Calculated volume per atom and Debye temperature for crystals of two elements

I ran WC calculations in SIESTA on 13 crystals of two elements, and the table below collects their volume per atom and Debye temperature.

| crystal | volume per atom (Å³) | elastic Debye temperature (K) |
|---|---|---|
| SrTe2 (I4/mcm) | 33.764 | 194 |
| GeSn (P-3m1) | 29.419 | 218 |
| In3Pb (Cmmm) | 27.290 | 77 |
| YAg (CsCl type) | 22.812 | 251 |
| In2S3 (R-3c) | 22.423 | 264 |
| Si3As4 (P-43m) | 21.684 | 373 |
| Al3In (Cmmm) | 18.768 | 239 |
| Ag3Sn (Cu3Au type) | 18.485 | 209 |
| Al3Ga (Cmmm) | 16.437 | 318 |
| Ti3Cu (Pm-3n) | 15.035 | 430 |
| MnZn3 (Cu3Au type) | 13.066 | 424 |
| CoCu (R-3m) | 10.955 | 446 |
| NiO (R-3m) | 8.829 | 529 |

The Debye temperature is highest for NiO and lowest for In3Pb, at 529 K and 77 K respectively. Where the volume per atom is larger, the Debye temperature is usually lower. I note an exception in YAg and Ag3Sn. The volume per atom is 22.812 Å³ for YAg and 18.485 Å³ for Ag3Sn, and the Debye temperature is 251 K and 209 K, so the Debye temperature of YAg is higher.